Table of band gap and effective electron mass for crystals of space group C222_1

This table gives the band gap and effective electron mass of 6 crystals of space group C222_1. The values come from WC calculations run in GPAW. The crystal structures had been relaxed with PBE before these calculations. The mean atomic mass follows directly from the formula of each crystal.

```
crystal,mean atomic mass (u),band gap (eV),electron mass (mₑ)
AlGaBSb3,78.80,0.459,0.1
AlGaBAs3,55.38,1.039,0.3
AlGaBP3,33.41,1.121,0.3
AlGaBN3,24.92,2.907,0.4
SnSiO4,35.13,2.941,0.6
SiGeO4,27.45,4.245,0.6
```

The band gap mostly rises with the effective electron mass. Crystals with a larger effective electron mass usually show a larger band gap.